**Crystals that contain cobalt: maximum zone-centre phonon frequency without LO shift and elastic constant C13**

This table lists the maximum zone-centre phonon frequency without LO shift and elastic constant C13 of 11 crystals that contain cobalt, as calculated with SevenNet-l3i5 in SevenNet.

| crystal | structure | max. phonon at Γ, no LO shift (cm⁻¹) | C13 (GPa) |
|---|---|---|---|
| Fe3Co10Pt | P3m1 | 382 | 2.2 |
| Sc2Co2N3Cl3 | P-6m2 | 722 | 34.8 |
| CoAuAs2 | P-3m1 | 239 | 69.6 |
| MnCoRu2Ge2 | P3m1 | 247 | 149.1 |
| CoPt | WC type | 239 | 149.3 |
| CoNiIrSi6 | I4mm | 383 | 162.6 |
| TiTaCo6 | P-6m2 | 274 | 164.4 |
| Al2CoRh | P4/mmm | 359 | 165.2 |
| AlGaCoPd | P4mm | 304 | 166.8 |
| Al4CoRhIr2 | P4/mmm | 408 | 175.4 |
| FeCo2Ni | P4/mmm | 348 | 405.7 |

Elastic constant C13 ranges from 2.2 GPa for Fe3Co10Pt to 405.7 GPa for FeCo2Ni. For this set of crystals, elastic constant C13 and maximum zone-centre phonon frequency without LO shift vary without any clear connection.